The table lists the band gaps of 10 crystals of space group R-3 that contain oxygen, calculated with PW91 in GPAW 26.7.0. The geometries were not optimised in these runs but taken from relaxations performed with PBEsol. The values of mean atomic mass derive from the composition, not from the calculations.

| crystal | band gap (eV) | mean atomic mass (u) |
|---|---|---|
| Li2MgC2O6 | 4.563 | 14 |
| Li8HfO6 | 5.433 | 22 |
| MnMoB2O6 | 0.000 | 27 |
| MgAg2C2O6 | 1.427 | 33 |
| Li2TaVO6 | 1.432 | 34 |
| ZnCoO3 | 0.000 | 34 |
| TiHgB2O6 | 2.109 | 37 |
| Li2TaNbO6 | 2.878 | 38 |
| Li2TaSbO6 | 3.116 | 41 |
| GaInO3 | 1.762 | 47 |

Separating the table into the 5 crystals that contain lithium and the rest gives mean values of band gap of 3.484 eV and 1.060 eV, respectively. For these crystals, band gap and mean atomic mass vary largely independently of one another.

With PW91, calculated band gaps tend to fall below those obtained by measurement.